A look at effective hole mass and minimum direct gap across crystals of space group I-42m

We calculated effective hole mass and minimum direct gap for 8 crystals of space group I-42m with PBE, using CP2K, and put the results in the table below. The geometries come from an earlier relaxation with r2SCAN. The mean atomic mass is fixed by the formula alone and isn't an output of the calculations.

| crystal | hole mass (mₑ) | minimum direct gap (eV) | mean atomic mass (u) |
|---|---|---|---|
| Hf3TiO8 | 1.60 | 3.55 | 59 |
| NaLaHf2O6 | 1.25 | 4.12 | 61 |
| NaLaZr2O6 | 1.23 | 3.73 | 44 |
| SrAl2SnO6 | 1.21 | 1.06 | 36 |
| CaZr2PbO6 | 1.19 | 3.37 | 53 |
| BaZr2PbO6 | 1.17 | 3.49 | 62 |
| SrZrAl2O6 | 1.00 | 2.87 | 33 |
| LuScIn2O6 | 0.78 | 1.74 | 55 |

The range of effective hole mass runs from 0.78 mₑ for LuScIn2O6 up to 1.60 mₑ for Hf3TiO8. Roughly speaking, crystals with a larger minimum direct gap tend to have a larger effective hole mass too. One exception is BaZr2PbO6 against SrAl2SnO6: BaZr2PbO6 has the larger minimum direct gap (3.49 eV versus 1.06 eV), but its effective hole mass is smaller, 1.17 mₑ versus 1.21 mₑ. The minimum direct gap of Hf3TiO8 is 3.55 eV, that of BaZr2PbO6 is 3.49 eV, so hardly any difference. Their effective hole mass, though, is 1.60 mₑ versus 1.17 mₑ. Keep in mind that some of these crystals exist only on paper, and calculations of this kind can't say whether every one of them can be made.